We ran PBEsol calculations in GPAW 26.7.0 for 9 films with (110) faces that contain cobalt, and the table gives their net spin moment per atom and mean nearest-neighbour distance.

```
crystal,crystal structure,film,net moment per atom (μB),mean nearest-neighbour distance (Å)
Co3Pd(110),Pmmm,8.3 Å,1.42,2.4126
Ti2Fe3Co5(110),–,"10 Å, Ti at the surface",1.32,2.3976
AlFeCoNi(110),P4mm,8.1 Å,1.07,2.3886
V2MnCo(110),P4/mmm,4.0 Å,0.00,2.3101
FeCo2Si(110),Heusler,3.9 Å,1.24,2.3562
FeCo(110),CsCl type,11.9 Å,2.22,2.4022
AlFeCo2(110),Heusler,8.0 Å,1.19,2.3883
AlCoCu(110),half-Heusler,7.7 Å,0.48,2.3497
FeCo2Ge(110),Heusler,6.0 Å,1.25,2.4016
```

- In most pairs, the crystal with the larger mean nearest-neighbour distance also has the larger net spin moment per atom.
- An exception appears with AlFeCoNi(110) (mean nearest-neighbour distance 2.3886 Å, net spin moment per atom 1.07 μB) and FeCo2Si(110) (mean nearest-neighbour distance 2.3562 Å, net spin moment per atom 1.24 μB): the crystal with the larger mean nearest-neighbour distance, AlFeCoNi(110), has the smaller net spin moment per atom.
- A close match in mean nearest-neighbour distance does not mean a close net spin moment per atom: FeCo(110) (2.4022 Å, 2.22 μB) and FeCo2Ge(110) (2.4016 Å, 1.25 μB) show this.